The table gives calculated mean nearest-neighbour distance and density for 12 crystals that contain selenium. The calculations were done in the unnamed plane-wave code at the rVV10 level. We did not need any calculation for the mean atomic mass, because it comes straight from the formula.

| crystal | structure | mean atomic mass (u) | mean nearest-neighbour distance (Å) | density (g/cm³) |
|---|---|---|---|---|
| Pb2SeS | P4mm | 131 | 2.999 | 7.52 |
| GePbSe2 | P4mm | 109 | 2.831 | 6.59 |
| NbTeSe | P-3m1 | 100 | 2.726 | 6.53 |
| Re2W2Te7Se | P3m1 | 143 | 2.723 | 9.05 |
| Ge5Sn2PbTe2Se6 | Cm | 96 | 2.698 | 5.66 |
| TaNiTe2Se2 | P-6m2 | 109 | 2.623 | 7.69 |
| Ge3SnSe3S | Pm | 76 | 2.591 | 4.99 |
| Ge2SnPbSe2S2 | Pm | 87 | 2.567 | 5.63 |
| TiIrSe4 | P2/m | 93 | 2.558 | 7.07 |
| TiPtSe2S2 | P2/m | 78 | 2.495 | 6.03 |
| ReSeS | P-6m2 | 99 | 2.494 | 8.32 |
| ZrTiSe2S4 | Pm | 53 | 2.390 | 4.14 |

Of all the crystals in the table, Re2W2Te7Se has the highest density (9.05 g/cm³) and ZrTiSe2S4 the lowest (4.14 g/cm³). When we compare the mean atomic mass with the density, we see that a higher mean atomic mass usually comes with a higher density. This does not hold for GePbSe2 and ReSeS, though: the mean atomic mass of GePbSe2 is higher (109 u compared with 99 u), yet its density is lower than that of ReSeS (6.59 g/cm³ compared with 8.32 g/cm³). GePbSe2 has heavier atoms than ReSeS but still the lower density. The reason is the volume per atom: 27.59 Å³ for GePbSe2 compared with 19.77 Å³ for ReSeS. The same thing happens with NbTeSe and TiIrSe4. Even though NbTeSe has the higher mean atomic mass, at 100 u versus 93 u, its density is lower: 6.53 g/cm³ for NbTeSe and 7.07 g/cm³ for TiIrSe4. Although NbTeSe has the heavier atoms, they are spread over more volume, 25.38 Å³ versus 21.76 Å³ for TiIrSe4. That is why NbTeSe is the less dense of the two. The 3 crystals that contain tin have a mean density of 5.43 g/cm³, compared with 6.99 g/cm³ for the others.

Keep in mind that these calculations cannot show whether every one of these crystals can be made. Some are only known on paper.